### Table of electronic permittivity, band gap and density for crystals of three elements

We ran PBEsol calculations in VASP for 12 crystals of three elements. The table shows the resulting electronic permittivity, band gap and density. The mean atomic mass follows directly from each formula.

```
crystal            electronic relative permittivity  mean atomic mass (u)  band gap (eV)  density (g/cm³)
Cs2ClF (P4/mmm)                                2.41                 80.07            4.7            3.780
Li2CdCl4 (spinel)                              3.25                 38.30            3.6            3.018
YH3O3 (P6_3/m)                                 3.45                 19.99            3.8            3.965
LiCuCl2 (Pmn2_1)                               3.59                 35.35            1.6            3.050
Ag2SO4 (Fddd)                                  3.79                 44.54            1.1            5.489
BeSiN2 (I-42d)                                 4.61                 16.28            3.4            3.241
Zr3SiO8 (Cmmm)                                 4.98                 35.81            2.5            5.208
KNbO3 (P4mm)                                   5.80                 36.00            1.5            4.670
NaAlTe2 (I-42d)                                5.95                 76.29            2.1            3.837
In2B3N5 (Imm2)                                 6.78                 33.21            1.2            6.193
ZrPb2O4 (I4/mmm)                               7.39                 81.37            1.8            8.711
PbTiO3 (I4/mcm)                                8.65                 60.61            1.5            8.351
```

A higher electronic permittivity mostly goes with a higher density here. NaAlTe2 and Ag2SO4 go against this tendency. NaAlTe2 has the higher electronic permittivity (5.95 against 3.79), but its density is lower (3.837 g/cm³ against 5.489 g/cm³). PbTiO3 has the highest electronic permittivity here (8.65). Cs2ClF has the lowest (2.41).